### Results for films that contain strontium: mean nearest-neighbour distance and surface energy

The following table summarises mean nearest-neighbour distance and surface energy for 10 films that contain strontium. The values were computed in SevenNet 0.13.0 at the SevenNet-0 level.

```
crystal	crystal structure	film	mean nearest-neighbour distance (Å)	surface energy (J/m²)
SrCu2O3(100)	Cmmm	3.9 Å	1.982	0.80
Sr2ZrHfO6(100)	I4/m	8.6 Å	2.133	1.10
SrCeO3(11-20)	P3m1	3.8 Å	2.172	0.67
SrCo2P2(101)	I4/mmm	3.5 Å	2.342	0.92
SrFe2As2(101)	I4/mmm	7.5 Å	2.469	0.92
SrNi2As2(101)	I4/mmm	11.6 Å	2.473	0.57
SrSi2(001)	P4_132	4.9 Å	2.668	0.55
SrCu2Sb2(110)	P4/nmm	4.5 Å	2.669	0.44
SrSi(001)	Cmcm	6.1 Å	2.832	0.57
SrCaTeS(11-20)	R3m	6.6 Å	2.909	0.61
```

On the whole, the mean nearest-neighbour distance is smaller where the surface energy is higher, although the tendency is not strict. One departure from this is found for SrCaTeS(11-20) compared with SrSi2(001). The surface energy is higher for SrCaTeS(11-20) (0.61 J/m² against 0.55 J/m²), but the mean nearest-neighbour distance is larger (2.909 Å against 2.668 Å). For SrFe2As2(101), a higher surface energy is obtained than for SrCeO3(11-20) (0.92 J/m² against 0.67 J/m²). Even so, the mean nearest-neighbour distance of SrFe2As2(101) (2.469 Å) is larger than that of SrCeO3(11-20) (2.172 Å), so this pair runs counter to the tendency as well. At the ends of the range of the mean nearest-neighbour distance stand SrCaTeS(11-20) (2.909 Å) and SrCu2O3(100) (1.982 Å).